Point defects in crystals that contain silicon: calculated distance to the site's neighbours and density of states near the Fermi level

This table gives the distance to the site's neighbours and density of states near the Fermi level of 10 point defects in crystals that contain silicon, as obtained from PBEsol calculations carried out in VASP 6.6.1.

| crystal | crystal structure | defect | mean distance to neighbours (Å) | DOS within 0.4 eV of the Fermi level (states/eV per atom) |
|---|---|---|---|---|
| SiGeSn2 | Pmm2 | 12.5% Sb | 2.760 | 0.15 |
| Si3Ge2SnC2 | Pmm2 | 25% Bi, +3% biaxial strain in the (001) plane | 2.711 | 0.22 |
| HfTiSi2 | Pmn2_1 | 12.5% Zr | 2.683 | 0.34 |
| Si5Sn7 | P3m1 | 14.3% Al | 2.648 | 0.22 |
| PdPtSi2 | Pmn2_1 | 6.25% Ga | 2.633 | 0.25 |
| Ru5Si4Ge | R-3m | 25% Al | 2.555 | 0.21 |
| SiGe2Sn | P6_3mc | 12.5% Nb, +0.8% biaxial strain in the (0001) plane | 2.516 | 0.19 |
| SiSn | I-4m2 | 6.67% Ga | 2.513 | 0.17 |
| Si3GeSnC3 | P3m1 | Al-doped, cell of 32 atoms | 2.311 | 0.15 |
| Si5Ge2C3 | R3m | 16.7% B | 1.946 | 0.22 |

For the 6 crystals that contain tin, the mean density of states near the Fermi level comes to 0.18 states/eV per atom. The other crystals give a mean of 0.26 states/eV per atom. No clear trend links the distance to the site's neighbours to the density of states near the Fermi level in this table.